**Films with (10-10) faces compared by electron affinity and minimum direct gap**

Using PBE in VASP, we obtained the electron affinity and minimum direct gap of 11 films with (10-10) faces. The table shows them. All geometries had been optimized with PBEsol before this work.

\begin{tabular}{lrrrr}
\hline
crystal & crystal structure & film & electron affinity (eV) & minimum direct gap (eV) \\
\hline
Ge3Sn(10-10) & P-3m1 & 10.8 Å, H-capped & 3.99 & 0.3 \\
ZrSiC2(10-10) & P6\_3mc & 14.3 Å & 2.99 & 0.3 \\
BaNaP(10-10) & P-62m & 13.6 Å & 1.78 & 0.6 \\
ScIn3N4(10-10) & – & 12 Å, Sc at the surface & 2.87 & 0.7 \\
HgTe(10-10) & wurtzite & 4.0 Å & 3.99 & 1.0 \\
GaAs(10-10) & wurtzite & 10.4 Å & 3.89 & 1.0 \\
CdS(10-10) & wurtzite & 14.3 Å & 4.46 & 1.4 \\
SiGe3(10-10) & P6\_3mc & 3.4 Å, H-capped & 3.15 & 1.8 \\
SnC(10-10) & P6\_3mc & 6.2 Å, H-capped & 2.49 & 2.1 \\
SiC(10-10) & P6\_3mc & 5.3 Å, H-capped & 1.95 & 3.2 \\
SiO2(10-10) & P3\_121 & 10.0 Å & 3.95 & 3.9 \\
\hline
\end{tabular}

In this table, minimum direct gap and electron affinity show no clear relation.